This table collects band gap and effective hole mass for 14 crystals of four elements, all obtained from SCAN calculations in VASP 6.6.1. Structures: relaxed in advance with r2SCAN, not with the method used for these values.

```
crystal     structure  band gap (eV)  hole mass (mₑ)
LaScB2O6          R-3           5.32           1.881
TiSi2GeO8        P3m1           4.87           1.889
HfSi3PbO9       P-6c2           3.94           1.142
LaYNb2O8           P2           3.80           1.982
CaZr2PbO6       I-42m           3.65           1.356
SiSbAsO7         P6_3           2.90           2.697
HfGa2MoO8          Cm           1.89           3.888
Si2GePbO8        P3m1           1.25           2.312
Ba2TiPbO6      P4/mmm           1.05           1.320
K2TiAg2Te4   P4_2/mcm           0.97           0.421
AlIn3B2N6          Cm           0.97           0.413
AlIn2As2P        Imm2           0.89           0.156
MgPb2TeSe2     I4/mmm           0.64           0.256
Al3InSb3As         Cm           0.56           0.151
```

The band gap and the effective hole mass tend to rise together. Where the band gap is larger, the effective hole mass is mostly larger. The tendency does not hold for LaScB2O6 and HfGa2MoO8. Although LaScB2O6 has the larger band gap, 5.32 eV against 1.89 eV, its effective hole mass of 1.881 mₑ is smaller than the 3.888 mₑ of HfGa2MoO8. Another deviation occurs between HfSi3PbO9 and Si2GePbO8. The band gap is larger for HfSi3PbO9 (3.94 eV) than for Si2GePbO8 (1.25 eV), whereas the effective hole mass is smaller for HfSi3PbO9 (1.142 mₑ) than for Si2GePbO8 (2.312 mₑ). The extremes of band gap are 5.32 eV for LaScB2O6 and 0.56 eV for Al3InSb3As. Caveat: these results do not establish that every crystal here can be made. Some exist only on paper.